Maximum shift of a host atom and outward shift of the neighbours of point defects in crystals that contain zinc

Using SevenNet 0.13.0 with SevenNet-l3i5+D3(BJ), we computed the maximum shift of a host atom and outward shift of the neighbours of 8 point defects in crystals that contain zinc. The results are listed in the table.

| crystal | crystal structure | defect | max. shift of a host atom (Å) | mean outward shift of neighbours (Å) |
|---|---|---|---|---|
| ZnSiN2 | P3m1 | N vacancy (next to 3 Si and 1 Zn), cell of 35 atoms | 0.412 | -0.1 |
| ZnBe2CdO4 | Pm | Be vacancy (site 1 of 2), cell of 31 atoms | 0.301 | 0.2 |
| MgZn2O3 | P3m1 | Mg vacancy (site 1 of 2), cell of 35 atoms | 0.273 | 0.2 |
| Zn3CdO4 | P3m1 | Cd vacancy, cell of 31 atoms | 0.239 | 0.0 |
| Cu2ZnSnS4 | I-4 | Zn vacancy, cell of 31 atoms | 0.184 | -0.2 |
| Rb2CaZnF6 | P4/mmm | F vacancy (next to 1 Zn), cell of 29 atoms | 0.180 | 0.0 |
| Zn2TeSe | R3m | Te-on-Se antisite, cell of 28 atoms | 0.127 | 0.1 |
| MgZnCd3Te5 | Cm | Mg-on-Cd antisite (site 2 of 3), cell of 30 atoms | 0.059 | 0.0 |

Averaged over the 3 crystals that contain oxygen, the outward shift of the neighbours was 0.1 Å. For the other crystals it was 0.0 Å. Within this set of crystals, maximum shift of a host atom and outward shift of the neighbours showed no clear connection.